For 12 films with (100) faces, the table gives the band gap, ionisation energy and electron affinity as PBE calculations in GPAW 26.7.0 yield them. A prior relaxation with PBEsol supplies the crystal structures for these calculations.

| crystal | crystal structure | film | band gap (eV) | ionisation energy (eV) | electron affinity (eV) |
|---|---|---|---|---|---|
| Ta3P3Se2O13(100) | – | 10 Å, Se at the surface | 0.68 | 5.343 | 4.67 |
| AlGa2P2N(100) | Imm2 | 3.6 Å | 1.12 | 5.188 | 4.06 |
| SiGeO4(100) | Pmn2_1 | 8.3 Å | 1.17 | 6.844 | 5.67 |
| AlGaInAs3(100) | Imm2 | 4.1 Å | 1.53 | 5.015 | 3.48 |
| Y2Si3N4O3(100) | P-42_1m | 11.4 Å | 1.66 | 4.558 | 2.89 |
| LaTaSi2O8(100) | I-4m2 | 10.3 Å | 3.10 | 6.923 | 3.83 |
| ZrSiO4(100) | I-4m2 | 7.4 Å | 3.16 | 5.775 | 2.62 |
| AlGaO3(100) | C2/m | 11.8 Å | 3.31 | 7.112 | 3.80 |
| ZrHfO4(100) | P2_1 | 15.1 Å | 3.39 | 7.306 | 3.92 |
| GeO2(100) | P4_12_12 | 5.0 Å | 3.62 | 8.388 | 4.77 |
| HfTiO4(100) | I-4m2 | 3.9 Å | 3.75 | 7.162 | 3.41 |
| HfO2(100) | – | 8 Å, O at the surface | 4.10 | 7.130 | 3.03 |

A larger band gap usually goes with a higher ionisation energy, although the trend is not strict. One exception involves Y2Si3N4O3(100) and Ta3P3Se2O13(100). Although Y2Si3N4O3(100) has the larger band gap, with 1.66 eV against 0.68 eV, its ionisation energy of 4.558 eV is lower than that of Ta3P3Se2O13(100), 5.343 eV. Of the crystals in the table, 3 contain hafnium. Their mean ionisation energy is 7.199 eV, against 6.127 eV for the remainder. GeO2(100) has the highest ionisation energy in the table, 8.388 eV, and Y2Si3N4O3(100) the lowest, 4.558 eV.